**Electron affinity, ionisation energy and band gap across films that contain potassium**

The table lists the electron affinity, ionisation energy and band gap of 6 films that contain potassium, calculated with PBE+D3(BJ) in CP2K. The structures were relaxed beforehand with PBE.

| crystal | crystal structure | film | electron affinity (eV) | ionisation energy (eV) | band gap (eV) |
|---|---|---|---|---|---|
| CsKSnCl6(110) | F-43m | 11.1 Å | 4.722 | 7.292 | 2.570 |
| KSbO3(11-20) | R-3 | 5.5 Å | 3.580 | 5.917 | 2.337 |
| KSbS2(001) | C2/c | 5.9 Å | 3.456 | 4.964 | 1.508 |
| KBrO3(11-20) | R3m | 12.1 Å | 2.506 | 6.637 | 4.131 |
| K2Ge2CS(11-20) | P3m1 | 7.0 Å | 1.236 | 1.661 | 0.425 |
| K2O(0001) | P-3 | 4.5 Å | 1.098 | 1.632 | 0.534 |

The ionisation energy tends to be higher where the band gap is larger. KBrO3(11-20) runs against this: its band gap is larger than that of CsKSnCl6(110) (4.131 eV against 2.570 eV), but its ionisation energy is lower (6.637 eV against 7.292 eV).